Each row is one of 7 sheets that contain sulfur, and the columns give the electron affinity, ionisation energy, minimum direct gap and interlayer binding energy. The numbers are calculated, using PBE+D3(BJ) as implemented in GPAW.

| crystal | form | electron affinity (eV) | ionisation energy (eV) | minimum direct gap (eV) | binding energy of the two layers (J/m²) |
|---|---|---|---|---|---|
| MoS2 | turned 180°, S over S | 4.15 | 5.7 | 1.77 | 0.34 |
| ZrSeS | turned 180°, Se over Zr | 5.23 | 5.8 | 1.20 | 0.38 |
| GaS | parallel, S over Ga | 3.91 | 6.0 | 2.16 | 0.28 |
| PtS2 | parallel, S over S | 4.70 | 6.0 | 1.46 | 0.27 |
| ZrS2 | parallel, S over S | 5.40 | 6.4 | 1.66 | 0.27 |
| SnS2 | parallel, S over a deeper S | 5.20 | 6.7 | 1.75 | 0.31 |
| In2S3 | turned 180°, S over S | 5.86 | 6.8 | 1.03 | 0.20 |

- Of all the crystals here, ZrSeS has the highest interlayer binding energy, at 0.38 J/m², and In2S3 has the lowest, at 0.20 J/m².
- As a rough pattern, crystals with a higher interlayer binding energy tend to have a lower ionisation energy, though not every pair follows it.
- One pair that breaks the pattern is SnS2 and PtS2. The interlayer binding energy of SnS2 is 0.31 J/m² and that of PtS2 is 0.27 J/m², yet the ionisation energy of SnS2, 6.7 eV, is higher than the 6.0 eV of PtS2.